A comparison of substitution energy and change in volume per atom across lead-doped crystals

The substitution energy and change in volume per atom of 11 lead-doped crystals are given in the table below. None of these values is measured: each was calculated with PBE in VASP.

| crystal | crystal structure | defect | substitution energy (eV) | change in volume (%) |
|---|---|---|---|---|
| MgAl3B8 | P6/mmm | Pb-doped, cell of 48 atoms | 4.1 | 3.83 |
| GaAlAs2 | Pmn2_1 | Pb-doped, cell of 32 atoms | 1.9 | 2.78 |
| YSc2InN4 | I-4m2 | Pb-doped, cell of 32 atoms | 6.5 | 2.56 |
| GaIn2P3 | P3m1 | Pb-doped, cell of 24 atoms | 1.4 | 2.24 |
| In2O3 | R-3c | Pb-doped, cell of 30 atoms | 1.9 | 1.96 |
| HfSnO4 | Pmn2_1 | Pb-doped, cell of 24 atoms | 2.6 | 1.91 |
| AlB2P3 | P3m1 | Pb-doped, cell of 24 atoms | 3.4 | 1.82 |
| Ti2InFe4As | R-3m | Pb-doped, cell of 32 atoms | 1.2 | 0.73 |
| CaMn2Sb2 | P-3m1 | Pb-doped, cell of 30 atoms | 1.3 | 0.25 |
| Au4SnBi | R3 | Pb-doped, cell of 24 atoms | -0.1 | -0.01 |
| Tl | hcp | Pb-doped, −1% biaxial strain in the (0001) plane, cell of 36 atoms | 0.0 | -0.13 |

The substitution energy ranges from -0.1 eV for Pb-doped Au4SnBi up to 6.5 eV for Pb-doped YSc2InN4. The data suggest that the substitution energy tends to increase with the change in volume per atom, even if not every crystal follows this. One exception concerns Pb-doped GaIn2P3 and Pb-doped AlB2P3. The change in volume per atom is larger for Pb-doped GaIn2P3 (2.24 %) than for Pb-doped AlB2P3 (1.82 %), while the substitution energy of Pb-doped GaIn2P3, at 1.4 eV, is lower than that of Pb-doped AlB2P3, at 3.4 eV. All defects considered here are neutral, and the energies refer to exchanging atoms with the pure elements.